Calculated Fermi velocity, density of states near the Fermi level and mean nearest-neighbour distance of crystals of space group I4/mmm

We calculated the Fermi velocity, density of states near the Fermi level and mean nearest-neighbour distance of 13 crystals of space group I4/mmm with PBE in SIESTA. The results are collected in the table.

```
crystal	mean Fermi velocity (×10⁵ m/s)	DOS within 0.2 eV of the Fermi level (states/eV per atom)	mean nearest-neighbour distance (Å)
CoSi2	5.49	0.4	2.36
Ni	3.05	1.5	2.44
Co2NiCu	2.65	1.2	2.46
CoCu2	3.64	0.8	2.49
Pt2Si	10.57	0.3	2.50
LiCu3	9.10	0.3	2.56
NiCuIr2	2.74	1.4	2.62
Al3Mo	2.99	0.8	2.70
TaAl3	3.44	0.2	2.73
WMo2	7.04	0.6	2.75
Rh2IrSn	2.03	1.3	2.80
Hf2Cu	3.86	0.5	2.84
AgAs2	9.86	0.3	2.86
```

The highest density of states near the Fermi level belongs to Ni (1.5 states/eV per atom). The lowest belongs to TaAl3 (0.2 states/eV per atom). The density of states near the Fermi level and the Fermi velocity tend to run in opposite directions: a higher density of states near the Fermi level usually comes with a lower Fermi velocity. WMo2 does not follow this tendency: its density of states near the Fermi level is higher than that of TaAl3 (0.6 states/eV per atom compared with 0.2 states/eV per atom), yet its Fermi velocity is higher (7.04 ×10⁵ m/s compared with 3.44 ×10⁵ m/s). Averaged over the 3 crystals that contain nickel, the density of states near the Fermi level is 1.4 states/eV per atom, compared with 0.6 states/eV per atom for the rest.